Calculated mean nearest-neighbour distance, band gap and density for 9 crystals of 5 elements follow. Method: PBEsol+U, program: Quantum ESPRESSO 7.5.

| crystal | mean nearest-neighbour distance (Å) | band gap (eV) | density (g/cm³) |
|---|---|---|---|
| CsRbKCrF6 (F-43m) | 2.24 | 3.881 | 3.99 |
| Mg2ZnHgTe3S (Pmm2) | 2.58 | 0.534 | 5.16 |
| BaSrTiSnO6 (F-43m) | 2.15 | 3.103 | 6.24 |
| SrLaNbZnO6 (F-43m) | 2.13 | 2.932 | 6.34 |
| SrLaZnSbO6 (F-43m) | 2.14 | 2.551 | 6.69 |
| BaSrHfTiO6 (F-43m) | 2.16 | 2.779 | 6.91 |
| SrYTaZnO6 (F-43m) | 2.13 | 2.762 | 6.97 |
| MgHfTiPbO6 (F-43m) | 2.12 | 1.781 | 7.31 |
| SrLaTaZnO6 (F-43m) | 2.14 | 3.119 | 7.46 |

The table shows density falling as mean nearest-neighbour distance rises. Crystals with a larger mean nearest-neighbour distance mostly have a lower density. The tendency does not hold for BaSrHfTiO6 and SrLaNbZnO6. Despite a larger mean nearest-neighbour distance (2.16 Å against 2.13 Å), BaSrHfTiO6 has a higher density, 6.91 g/cm³ against 6.34 g/cm³.

Likewise, SrLaTaZnO6 does not follow the tendency when set against SrYTaZnO6. Its mean nearest-neighbour distance is larger (2.14 Å compared with 2.13 Å), and still its density is higher (7.46 g/cm³ compared with 6.97 g/cm³). Mean nearest-neighbour distance is largest for Mg2ZnHgTe3S, at 2.58 Å, and smallest for MgHfTiPbO6, at 2.12 Å.